# Distance to the site's neighbours and change in volume per atom: calculated values for point defects in crystals that contain sulfur

Below are the distance to the site's neighbours and change in volume per atom of 14 point defects in crystals that contain sulfur. Each value was computed with PBE in GPAW 26.7.0.

```json
[
  {"crystal": "ZnS", "crystal structure": "P6_3mc", "defect": "25% In", "mean distance to neighbours (Å)": 2.6787, "change in volume (%)": 10.7},
  {"crystal": "GaInS3", "crystal structure": "Cm", "defect": "Sn-doped, cell of 30 atoms", "mean distance to neighbours (Å)": 2.4224, "change in volume (%)": 3.4},
  {"crystal": "AlCuS2", "crystal structure": "I-42d", "defect": "I-doped, cell of 32 atoms", "mean distance to neighbours (Å)": 3.0068, "change in volume (%)": 3.4},
  {"crystal": "AgBS2", "crystal structure": "I-42d", "defect": "25% Pb", "mean distance to neighbours (Å)": 2.8826, "change in volume (%)": 2.8},
  {"crystal": "In2CuPS2", "crystal structure": "I-4m2", "defect": "25% As", "mean distance to neighbours (Å)": 2.5200, "change in volume (%)": 2.2},
  {"crystal": "ZrSO", "crystal structure": "P4/nmm", "defect": "Se-doped, cell of 24 atoms", "mean distance to neighbours (Å)": 2.9494, "change in volume (%)": 1.2},
  {"crystal": "Co3Sn2S2", "crystal structure": "R-3m", "defect": "25% Sb", "mean distance to neighbours (Å)": 2.7471, "change in volume (%)": 0.4},
  {"crystal": "Cd2SeS", "crystal structure": "P-4m2", "defect": "As-doped, cell of 32 atoms", "mean distance to neighbours (Å)": 2.6061, "change in volume (%)": -0.1},
  {"crystal": "CdHgSeS", "crystal structure": "R3m", "defect": "14.3% As", "mean distance to neighbours (Å)": 2.6031, "change in volume (%)": -0.1},
  {"crystal": "Zn2CdS3", "crystal structure": "R3", "defect": "Li-doped, cell of 24 atoms", "mean distance to neighbours (Å)": 2.3984, "change in volume (%)": -0.3},
  {"crystal": "ZnCdSeS", "crystal structure": "R3m", "defect": "25% P", "mean distance to neighbours (Å)": 2.4003, "change in volume (%)": -0.5},
  {"crystal": "Pb6Se5S", "crystal structure": "C2/m", "defect": "10% P", "mean distance to neighbours (Å)": 2.9457, "change in volume (%)": -1.8},
  {"crystal": "SnPbTeS", "crystal structure": "R3m", "defect": "Bi-doped, cell of 28 atoms", "mean distance to neighbours (Å)": 3.1718, "change in volume (%)": -2.0},
  {"crystal": "MgCd2Te2S", "crystal structure": "Imm2", "defect": "25% Al, +2% biaxial strain in the (100) plane", "mean distance to neighbours (Å)": 2.5075, "change in volume (%)": -2.2}
]
```

Sorted by distance to the site's neighbours, the crystals show no systematic order in change in volume per atom.